Listed below are 8 crystals that contain oxygen together with their band gaps. These values were obtained from PBEsol calculations in SIESTA 5.4.2. The geometries were taken from an earlier relaxation with PBE. Unlike the other columns, the mean atomic mass derives from the chemical formula alone.

```json
[
  {"crystal": "SrCaPt3O8", "structure": "R3m", "mean atomic mass (u)": 65, "band gap (eV)": 0.7},
  {"crystal": "HfSnO4", "structure": "P-4m2", "mean atomic mass (u)": 60, "band gap (eV)": 1.6},
  {"crystal": "Hf4SiGeSn2O16", "structure": "P-4m2", "mean atomic mass (u)": 55, "band gap (eV)": 3.0},
  {"crystal": "Na2SnPbO4", "structure": "P-6m2", "mean atomic mass (u)": 54, "band gap (eV)": 0.0},
  {"crystal": "LaAlO3", "structure": "P3m1", "mean atomic mass (u)": 43, "band gap (eV)": 1.9},
  {"crystal": "Sr2TiNbO6", "structure": "P4/mmm", "mean atomic mass (u)": 41, "band gap (eV)": 0.0},
  {"crystal": "Na3LiNb2Sb2O12", "structure": "R3", "mean atomic mass (u)": 35, "band gap (eV)": 2.3},
  {"crystal": "Ti3NbO8", "structure": "C222", "mean atomic mass (u)": 30, "band gap (eV)": 0.0}
]
```

The values of mean atomic mass do not follow those of band gap in any recognizable pattern here.